## Crystals that contain aluminium: calculated density and elastic constant C44

The values of density and elastic constant C44 below were calculated, not measured. They cover 15 crystals that contain aluminium and were obtained with SevenNet-l3i5 in SevenNet.

```json
[
  {"crystal": "Zr3Hf3AlGe", "structure": "R-3", "density (g/cm³)": 9.4, "C44 (GPa)": 50.26},
  {"crystal": "YScAl2O6", "structure": "P-3m1", "density (g/cm³)": 4.2, "C44 (GPa)": 127.89},
  {"crystal": "LiAlTe2", "structure": "R-3m", "density (g/cm³)": 4.8, "C44 (GPa)": 13.91},
  {"crystal": "TiAl2PbO6", "structure": "P-3m1", "density (g/cm³)": 5.8, "C44 (GPa)": 78.32},
  {"crystal": "Sc3AlO6", "structure": "R3", "density (g/cm³)": 3.9, "C44 (GPa)": 85.45},
  {"crystal": "Al2Cu2Ag", "structure": "R3m", "density (g/cm³)": 6.6, "C44 (GPa)": 33.16},
  {"crystal": "YAl2GaO6", "structure": "R3", "density (g/cm³)": 4.9, "C44 (GPa)": 72.62},
  {"crystal": "La2AlBiO6", "structure": "R-3", "density (g/cm³)": 7.2, "C44 (GPa)": 32.71},
  {"crystal": "AlGa2Sb2As", "structure": "P3m1", "density (g/cm³)": 4.8, "C44 (GPa)": 18.79},
  {"crystal": "Al5Ni2", "structure": "P6_3/mmc", "density (g/cm³)": 4.2, "C44 (GPa)": 41.61},
  {"crystal": "Al2InAs3", "structure": "P3m1", "density (g/cm³)": 4.3, "C44 (GPa)": 24.70},
  {"crystal": "Al5GaAs5P", "structure": "P3m1", "density (g/cm³)": 4.6, "C44 (GPa)": 21.97},
  {"crystal": "AlGaCo", "structure": "half-Heusler", "density (g/cm³)": 5.7, "C44 (GPa)": 29.58},
  {"crystal": "Al8SbAs3P4", "structure": "R3m", "density (g/cm³)": 3.1, "C44 (GPa)": 28.72},
  {"crystal": "Al2GaInS6", "structure": "R3", "density (g/cm³)": 3.7, "C44 (GPa)": 21.50}
]
```

Of all entries, Zr3Hf3AlGe has the highest density (9.4 g/cm³). Al8SbAs3P4 has the lowest (3.1 g/cm³). In these data, the density does not follow the elastic constant C44 in any clear way.